# Results for crystals that contain selenium: Poisson's ratio, mean nearest-neighbour distance and transverse speed of sound

We calculate the Poisson's ratio, mean nearest-neighbour distance and transverse speed of sound of 12 crystals that contain selenium with SevenNet-l3i5+D3(BJ), using SevenNet, and collect the values in the table below.

\begin{tabular}{lrrrr}
\hline
crystal & structure & Poisson's ratio & mean nearest-neighbour distance (Å) & transverse speed of sound (km/s) \\
\hline
Mg3Cd3Se5S & P3m1 & 0.370 & 2.57 & 1.820 \\
Sc2AlGaSe6 & Cm & 0.331 & 2.53 & 2.020 \\
ZnCdSe2 & P-4m2 & 0.378 & 2.51 & 1.638 \\
HgCdSe2 & P6\_3mc & 0.394 & 2.66 & 1.286 \\
Li2Ga2SeS3 & C2 & 0.320 & 2.32 & 2.361 \\
CdAg2GeSe4 & I-42m & 0.418 & 2.49 & 1.262 \\
BeCd3Te2Se2 & P3m1 & 0.375 & 2.58 & 1.527 \\
LiScSe2 & I4\_1/amd & 0.259 & 2.68 & 2.816 \\
Mg7ZnTeSeS6 & Cm & 0.369 & 2.44 & 2.394 \\
Zn5TeSe2S2 & I-4m2 & 0.352 & 2.42 & 2.107 \\
LiGaSeS & I2\_12\_12\_1 & 0.317 & 2.35 & 2.201 \\
Mg7Se2S5 & I-4m2 & 0.366 & 2.46 & 2.596 \\
\hline
\end{tabular}

Of all entries, CdAg2GeSe4 reaches the highest Poisson's ratio (0.418), while LiScSe2 shows the lowest (0.259). Crystals with a higher Poisson's ratio mostly have a lower transverse speed of sound. Counter to this tendency, the transverse speed of sound of Mg7ZnTeSeS6 (2.394 km/s) is higher than that of Sc2AlGaSe6 (2.020 km/s), even though the Poisson's ratio of Mg7ZnTeSeS6 is higher (0.369 vs 0.331). A further exception is Mg7Se2S5. Compared with LiGaSeS, it shows a higher Poisson's ratio (0.366 versus 0.317) but a transverse speed of sound that is higher (2.596 km/s versus 2.201 km/s). Among the 3 crystals that contain lithium, the mean Poisson's ratio is 0.299, against 0.373 for all other entries. For Mg3Cd3Se5S and Mg7Se2S5, the transverse speed of sound differs clearly (1.820 km/s and 2.596 km/s), although the Poisson's ratio is nearly the same (0.370 and 0.366).